For 6 silver vacancies in crystals that contain tellurium, the outward shift of the neighbours and maximum shift of a host atom given here were computed at the r2SCAN level using the unnamed code.

```
crystal,crystal structure,defect,mean outward shift of neighbours (Å),max. shift of a host atom (Å)
AgInTe2,P-4m2,"Ag vacancy, cell of 31 atoms",-0.2,0.216
Ag6TeO6,R-3,"Ag vacancy, cell of 25 atoms",0.0,0.791
Ga2Ag2Te3S,C2,"Ag vacancy, cell of 31 atoms",-0.2,0.239
CuAgHgGeTe4,I-4,"Ag vacancy, cell of 31 atoms",-0.2,0.213
CdAg2GeTe4,I-4,"Ag vacancy (site 1 of 2), cell of 31 atoms",-0.2,0.277
Ag2Te,P2_1/c,"Ag vacancy (10-fold site), cell of 23 atoms",-0.1,0.210
```

Comparing the outward shift of the neighbours with the maximum shift of a host atom across the table reveals no consistent pattern. The maximum shifts of a host atom range from 0.210 Å for the Ag vacancy in Ag2Te to 0.791 Å for the Ag vacancy in Ag6TeO6.